Here we have 13 crystals that contain silicon. For each one the table gives the formation energy and volume per atom. These are calculated values, from LDA runs in VASP 6.6.1.

```
crystal,formation energy (eV/atom),volume per atom (Å³)
Zn2SiGeP4 (I-4),-0.270,18.819
ZrHfCo4Si4 (Cmmm),-0.898,12.808
AgAuHgSiSe4 (I-4),-0.153,24.421
Si3GeSnC3 (P3m1),0.322,13.714
SiC (WC type),1.007,8.860
TiSi2 (Fddd),-0.666,13.573
LiCo2Si (Heusler),-0.528,9.619
WSi2 (fluorite),0.475,16.394
SiGe (wurtzite),0.035,21.068
HfTi7Si8 (Pmmm),-0.609,14.174
NiPd3Si8 (Cmmm),-0.318,14.962
HfSiC2 (P3m1),-0.052,12.734
NiSiAs (half-Heusler),-0.197,14.583
```

For SiC the formation energy is 1.007 eV/atom. No crystal in the table goes above that. For ZrHfCo4Si4 it is -0.898 eV/atom, and none goes below. In this table, knowing the formation energy of a crystal tells you little about its volume per atom. The two are not clearly linked. Now group the crystals. Take the 3 that contain carbon. Their formation energy averages 0.426 eV/atom. For the rest, the average is -0.313 eV/atom.